Crystals that contain vanadium: net spin moment per atom and Fermi velocity

The table below lists the net spin moment per atom and Fermi velocity of 9 crystals that contain vanadium, all calculated with PBE in CP2K. Structure relaxation was done separately, with PBEsol, ahead of the calculations reported here.

| crystal | structure | net moment per atom (μB) | mean Fermi velocity (×10⁵ m/s) |
|---|---|---|---|
| TaVFe2 | P4/mmm | 0.167 | 3.0 |
| TaVCo2 | P4/mmm | 0.250 | 3.0 |
| VNiSi | half-Heusler | 0.311 | 1.4 |
| VWSi | half-Heusler | 0.357 | 3.4 |
| VMnB2 | Amm2 | 0.393 | 2.8 |
| NaVSe2 | R-3m | 0.500 | 0.9 |
| VRuGe2 | Heusler | 0.644 | 5.1 |
| VMn | WC type | 0.779 | 2.9 |
| VFeRu2 | Heusler | 1.098 | 3.2 |

For net spin moment per atom, the extremes are VFeRu2 (1.098 μB), with the largest value, and TaVFe2 (0.167 μB), with the smallest value. In this table, net spin moment per atom and Fermi velocity show no clear relation to each other.